### Films with (11-20) faces: surface energy, electron affinity, ionisation energy and minimum direct gap

This table covers surface energy, electron affinity, ionisation energy and minimum direct gap for 16 films with (11-20) faces. The numbers come from calculations. They were run in VASP 6.6.1 with PBEsol.

<table>
<tr><th>crystal</th><th>crystal structure</th><th>film</th><th>surface energy (J/m²)</th><th>electron affinity (eV)</th><th>ionisation energy (eV)</th><th>minimum direct gap (eV)</th></tr>
<tr><td>Al2InSb3(11-20)</td><td>P3m1</td><td>4.4 Å</td><td>0.468</td><td>3.745</td><td>5.053</td><td>1.379</td></tr>
<tr><td>K4HgP2(11-20)</td><td>R-3m</td><td>11.2 Å</td><td>0.298</td><td>2.063</td><td>2.720</td><td>0.668</td></tr>
<tr><td>MgZn3CdSe5(11-20)</td><td>R3m</td><td>6.1 Å</td><td>0.398</td><td>3.750</td><td>5.810</td><td>2.059</td></tr>
<tr><td>Al3GaSb4(11-20)</td><td>R3m</td><td>10.9 Å</td><td>0.615</td><td>4.347</td><td>4.771</td><td>0.836</td></tr>
<tr><td>CdPbTeSe(11-20)</td><td>P3m1</td><td>6.9 Å</td><td>0.193</td><td>3.437</td><td>5.000</td><td>1.752</td></tr>
<tr><td>Zn3Te2S(11-20)</td><td>P3m1</td><td>8.3 Å</td><td>0.261</td><td>3.583</td><td>5.397</td><td>1.814</td></tr>
<tr><td>BeGeAsP(11-20)</td><td>R3m</td><td>7.5 Å</td><td>0.887</td><td>4.848</td><td>5.107</td><td>0.745</td></tr>
<tr><td>AlIn3P4(11-20)</td><td>P3m1</td><td>10.2 Å</td><td>0.635</td><td>3.923</td><td>5.391</td><td>1.534</td></tr>
<tr><td>In2AsP(11-20)</td><td>R3m</td><td>10.6 Å</td><td>0.597</td><td>4.155</td><td>5.015</td><td>0.859</td></tr>
<tr><td>MgCd2Te2Se(11-20)</td><td>P3m1</td><td>6.7 Å</td><td>0.333</td><td>3.667</td><td>5.471</td><td>1.804</td></tr>
<tr><td>In3SbPN(11-20)</td><td>P3m1</td><td>4.0 Å</td><td>0.289</td><td>3.800</td><td>5.148</td><td>1.374</td></tr>
<tr><td>CdPbSeS(11-20)</td><td>R3m</td><td>4.1 Å</td><td>0.249</td><td>3.351</td><td>5.133</td><td>2.146</td></tr>
<tr><td>CaCdAsBr(11-20)</td><td>P-6m2</td><td>9.6 Å</td><td>0.097</td><td>3.038</td><td>4.534</td><td>1.544</td></tr>
<tr><td>GaAlAs2(11-20)</td><td>R3m</td><td>12.0 Å</td><td>0.761</td><td>4.280</td><td>5.144</td><td>1.220</td></tr>
<tr><td>GaIn4Sb2P3(11-20)</td><td>R3m</td><td>6.4 Å</td><td>0.497</td><td>4.620</td><td>4.979</td><td>0.422</td></tr>
<tr><td>CdSiTeC(11-20)</td><td>P3m1</td><td>3.9 Å</td><td>0.390</td><td>3.835</td><td>5.266</td><td>1.504</td></tr>
</table>

The top value of the electron affinity belongs to BeGeAsP(11-20): 4.848 eV. The bottom value belongs to K4HgP2(11-20): 2.063 eV. A higher surface energy mostly goes with a larger electron affinity. The link is not strict.

An exception is K4HgP2(11-20) compared with CdPbTeSe(11-20). Its surface energy is higher: 0.298 J/m² versus 0.193 J/m². Its electron affinity is smaller: 2.063 eV versus 3.437 eV. 3 of the crystals contain gallium. Their mean electron affinity is 4.416 eV. For the others it is 3.630 eV.